### A table of band gaps for crystals of three elements

This table gives calculated values of band gaps for 10 crystals of three elements. The calculations were done with r2SCAN+rVV10 in VASP. The mean atomic mass is fixed by the formula alone, so it does not depend on the calculations.

```
crystal   structure  band gap (eV)  mean atomic mass (u)
ScAlH6          R-3           1.60                   9.7
MgGaF5       P4/mmm           4.45                  27.0
BaTeH6          R-3           0.32                  33.9
YBeCl5       P4/mmm           2.46                  39.3
LaAgS2         R-3m           2.53                  77.7
NaScTe2      P4/nmm           0.02                  80.8
TlSbO2         R-3m           0.00                  89.5
BAsI6         Fm-3m           0.00                 105.9
NaNbI6          R-3           0.73                 109.7
LaBi2As3       Cmmm           0.00                 130.3
```

In most cases, a crystal whose mean atomic mass is higher has a smaller band gap. Compared with ScAlH6, LaAgS2 has the higher mean atomic mass (77.7 u against 9.7 u), yet its band gap of 2.53 eV is larger than the 1.60 eV of ScAlH6. NaNbI6 and NaScTe2 form another exception: NaNbI6 has the higher mean atomic mass (109.7 u against 80.8 u), yet its band gap of 0.73 eV is larger than that of NaScTe2, which is 0.02 eV.